Below you will find 11 crystals of space group Cm, together with their density, formation energy, minimum direct gap and effective hole mass. These numbers were calculated using VASP and PBE+D3(BJ).

| crystal | density (g/cm³) | formation energy (eV/atom) | minimum direct gap (eV) | hole mass (mₑ) |
|---|---|---|---|---|
| Mo4SeS7 | 5.41 | -0.96 | 1.378 | 0.73 |
| WMoO4 | 8.29 | -1.91 | 1.367 | 0.48 |
| MgSn3O4 | 5.84 | -1.49 | 1.355 | 1.68 |
| W2Mo2Te3S5 | 7.33 | -0.64 | 1.243 | 1.21 |
| ZnSnO2 | 5.50 | -1.32 | 1.187 | 0.36 |
| Ga4As3P | 5.01 | -0.33 | 0.721 | 0.11 |
| PtSn3Se2S6 | 5.66 | -0.47 | 0.688 | 0.58 |
| GaAsP2 | 4.51 | -0.03 | 0.616 | 0.27 |
| ScCuI3Br | 5.13 | -1.18 | 0.467 | 0.76 |
| BiSb3S6 | 5.27 | -0.37 | 0.315 | 0.35 |
| Bi2Sb2Te4SeS | 7.07 | -0.23 | 0.299 | 0.10 |

The minimum direct gap ranges from 0.299 eV for Bi2Sb2Te4SeS up to 1.378 eV for Mo4SeS7. There is a tendency here: the larger the minimum direct gap, the lower the formation energy. It does not hold for every pair. Compared with ScCuI3Br, Ga4As3P has the larger minimum direct gap (0.721 eV against 0.467 eV), yet its formation energy of -0.33 eV/atom is higher than the -1.18 eV/atom of ScCuI3Br.

These results do not show whether each crystal can be made in practice, and some of them are known only on paper.